Defect formation energy, outward shift of the neighbours and maximum shift of a host atom across point defects in crystals that contain germanium, as calculated

The defect formation energy, outward shift of the neighbours and maximum shift of a host atom shown for these 14 point defects in crystals that contain germanium are calculated values, obtained with PBEsol in GPAW.

```
crystal       crystal structure                                                                defect  defect formation energy (eV)  mean outward shift of neighbours (Å)  max. shift of a host atom (Å)
SiGe5                    C222_1                                   Ge-on-Si antisite, cell of 24 atoms                           0.1                                  0.04                           0.04
Nb2Mo2Si5Ge3               Amm2                            Ge vacancy (site 3 of 3), cell of 35 atoms                           3.1                                 -0.01                           0.07
SrPtGe3                    I4mm                                          Sr vacancy, cell of 24 atoms                           3.4                                 -0.03                           0.09
SiGe7                      C2/m                     Si-on-Ge antisite (site 5 of 5), cell of 32 atoms                           0.0                                 -0.04                           0.04
Si3Ge2                     Imm2                    Si-on-Ge antisite (next to 4 Ge), cell of 30 atoms                           0.1                                 -0.04                           0.04
Ti3Co3SiGe2                 P-6           Si-on-Ge antisite (next to 6 Co and 3 Ti), cell of 27 atoms                          -0.7                                 -0.04                           0.05
FeCo2Ge                 Heusler                                          Ge vacancy, cell of 31 atoms                           2.0                                 -0.04                           0.04
Si2GeSnC4                    Pm             C vacancy (next to 1 Ge, 1 Si and 2 Sn), cell of 31 atoms                           1.0                                 -0.07                           0.23
Ge2SnTe2Se                 P3m1                                          Se vacancy, cell of 23 atoms                           2.3                                 -0.23                           0.40
SiGe                       Pmma                                          Si vacancy, cell of 31 atoms                           3.1                                 -0.25                           0.35
SiGeO4                   C222_1                                          Si vacancy, cell of 23 atoms                          14.6                                 -0.28                           0.61
Ge3Sn                      P3m1                            Ge vacancy (site 2 of 9), cell of 35 atoms                           2.0                                 -0.39                           0.48
Ge5Sn                      P2/m                            Ge vacancy (site 1 of 5), cell of 23 atoms                           1.8                                 -0.47                           1.79
Si3Ge2Sn                   P3m1  Sn vacancy, +1% biaxial strain in the (0001) plane, cell of 23 atoms                           1.8                                 -0.79                           2.72
```

Crystals with a larger outward shift of the neighbours tend to have a smaller maximum shift of a host atom. The rule does not hold for every pair. The Ge vacancy in Nb2Mo2Si5Ge3 has a larger outward shift of the neighbours than the Si-on-Ge antisite in SiGe7 (-0.01 Å against -0.04 Å), yet a larger maximum shift of a host atom (0.07 Å against 0.04 Å). Of all the crystals listed, the Ge-on-Si antisite in SiGe5 has the largest outward shift of the neighbours (0.04 Å) and the Sn vacancy in Si3Ge2Sn the smallest outward shift of the neighbours (-0.79 Å).

The defects are neutral, and their energies refer to atoms exchanged with the pure elements.